The table below lists the change in volume per atom and distance to the site's neighbours of 14 point defects in crystals that contain silicon, all of which I calculated with SevenNet-l3i5 in SevenNet 0.13.0.

| crystal | crystal structure | defect | change in volume (%) | mean distance to neighbours (Å) |
|---|---|---|---|---|
| SiGe4SnN8 | I-4 | Al-doped, cell of 28 atoms | 0.41 | 1.888 |
| ZrSi2Ge2SnN8 | Pm | Al-doped, cell of 42 atoms | 0.20 | 1.895 |
| TiSiN2O | Cm | 16.7% F | -0.08 | 1.964 |
| SiSn6O8 | F-43m | Ga-doped, cell of 30 atoms | -2.33 | 1.964 |
| Si2GeN4 | Pm | Sb-doped, cell of 28 atoms | 2.75 | 1.969 |
| ZrSiO4 | I4_1/a | S-doped, cell of 24 atoms | 4.77 | 2.196 |
| Si3Ge2C | I-4m2 | P-doped, cell of 30 atoms | 3.62 | 2.415 |
| Ni2SiGe | P2_1/m | 6.25% Co | -0.17 | 2.525 |
| VNiSi | P-62m | 16.7% Sb | 5.00 | 2.580 |
| TiSi | Pnma | Ge-doped, cell of 32 atoms | 0.54 | 2.611 |
| Pd2Si | P-62m | 5.56% Ge | 0.39 | 2.669 |
| Si3Ge7Sn2 | P3m1 | 25% In | 0.21 | 2.681 |
| RuSi | P2_13 | Re-doped, cell of 32 atoms | 0.07 | 2.710 |
| TiNbSi4 | F222 | Zr-doped, cell of 36 atoms | 1.20 | 2.903 |

In this table the change in volume per atom and the distance to the site's neighbours show no clear relation. I compared the 4 crystals that contain tin with the remainder. Their mean change in volume per atom is -0.38 %, that of the others 1.81 %. I find the largest change in volume per atom for VNiSi with 16.7% Sb and the smallest for Ga-doped SiSn6O8, at 5.00 % and -2.33 % respectively.